Calculated change in volume per atom and distance to the site's neighbours for 11 point defects in crystals that contain germanium are tabulated here. Method: SevenNet-0+D3(BJ), program: SevenNet.

```
crystal,crystal structure,defect,change in volume (%),mean distance to neighbours (Å)
Mg2SiGeN4,Pc,"Bi-doped, cell of 32 atoms",4.9,2.16
SiGe3O8,Cmmm,"Sb-doped, cell of 24 atoms",4.2,2.00
TiGeO4,Cmmm,25% N,2.6,1.96
GeS2,P4_2/nmc,"Pb-doped, cell of 54 atoms",2.2,2.54
GeC,P6_3mc,"Sb-doped, cell of 36 atoms",1.9,2.11
Ge3N4,P6_3/m,"C-doped, cell of 28 atoms",1.1,1.89
Si2GeN4,Cc,6.25% C,1.0,1.80
Cu2GeO4,I4_1/amd,"F-doped, cell of 28 atoms",0.6,2.14
Si2Ge3SnN8,Pm,16.7% Al,0.4,1.88
SiGe4Sn,P3m1,"As-doped, cell of 36 atoms",0.3,2.50
Hf2SiGeO8,I-4,"Ta-doped, cell of 24 atoms",-0.2,2.17
```

No clear link between the distance to the site's neighbours and the change in volume per atom is visible here. Pb-doped GeS2 has the largest distance to the site's neighbours (2.54 Å), Si2GeN4 with 6.25% C the smallest (1.80 Å).